### Computed density, formation energy and volume per atom for a set of crystals of space group Amm2

The following table collects density, formation energy and volume per atom for 15 crystals of space group Amm2. These are calculated values, obtained with rev-vdW-DF2 using VASP. We should keep in mind that the mean atomic mass is taken from the formula. It is not a calculated result.

| crystal | density (g/cm³) | formation energy (eV/atom) | volume per atom (Å³) | mean atomic mass (u) |
|---|---|---|---|---|
| In2IBr | 5.206 | -0.7888 | 34.800 | 109.1 |
| HgAsI2N | 5.641 | 0.1817 | 31.989 | 108.7 |
| Pb8Se7S | 8.005 | -0.5781 | 29.073 | 140.2 |
| CdPb5Se2S4 | 7.582 | -0.5249 | 26.182 | 119.5 |
| GeSnTeS | 5.621 | -0.3098 | 25.921 | 87.8 |
| Ge7Sn | 5.118 | 0.0315 | 25.432 | 78.4 |
| Sn6SeO5 | 6.078 | -1.0813 | 19.835 | 72.6 |
| AlB5As6 | 3.778 | 0.4710 | 19.435 | 44.2 |
| SnPbNF | 7.749 | -0.5751 | 19.227 | 89.7 |
| RbInH2O2 | 3.941 | -1.0693 | 16.452 | 39.1 |
| LiSn2C4 | 4.645 | 0.6942 | 14.934 | 41.8 |
| Al2B4P3N3 | 2.311 | -0.3387 | 13.902 | 19.3 |
| CuAgGe4N6 | 6.012 | 0.7597 | 12.567 | 45.5 |
| MoTeO6 | 5.455 | -1.3429 | 12.159 | 39.9 |
| MoSiH4N2 | 2.987 | 0.0570 | 10.844 | 19.5 |

Among the crystals in the table, Pb8Se7S has the highest density (8.005 g/cm³), and Al2B4P3N3 has the lowest density (2.311 g/cm³). Crystals with a higher density tend to have a higher mean atomic mass as well. An exception is Sn6SeO5. Its density (6.078 g/cm³) is higher than that of In2IBr (5.206 g/cm³), while its mean atomic mass (72.6 u) is lower than that of In2IBr (109.1 u). Why is In2IBr the less dense crystal when its atoms are heavier? Density equals the mean atomic mass divided by the volume per atom, and in In2IBr each atom has more room: 34.800 Å³ compared with 19.835 Å³ for Sn6SeO5. That accounts for it.